Ionisation energy and electron affinity of films that contain phosphorus

The table lists the ionisation energy and electron affinity of 11 films that contain phosphorus, calculated with PBE in CP2K 2026.2. Before these calculations, each structure was relaxed with r2SCAN.

```
crystal           crystal structure                    film  ionisation energy (eV)  electron affinity (eV)
OsP2(010)                      Pnnm                   8.8 Å                   5.235                    5.11
Al3AsPN(11-20)                 P3m1                   3.7 Å                   5.663                    4.01
In2AsP(11-20)                   R3m                   6.3 Å                   5.121                    4.51
LuPO4(110)                 I4_1/amd                   9.6 Å                   7.478                    2.81
Ag3PS4(100)                  Pmn2_1                  15.1 Å                   5.602                    3.99
AlP(10-10)                 wurtzite                  13.4 Å                   5.896                    4.07
Al2BAsP2(100)                  Imm2                   3.7 Å                   5.726                    3.83
Sr3P4(010)                     Fdd2                   8.6 Å                   3.163                    2.12
Al7As5P2(110)                     –  14 Å, P at the surface                   5.435                    4.57
Ga4SbAsP2(11-20)                R3m                  10.2 Å                   4.765                    4.09
GaIn4P5(11-20)                  R3m                   8.2 Å                   5.276                    3.88
```

Ionisation energy and electron affinity show no clear relation in this table. The largest electron affinity belongs to OsP2(010), the smallest to Sr3P4(010).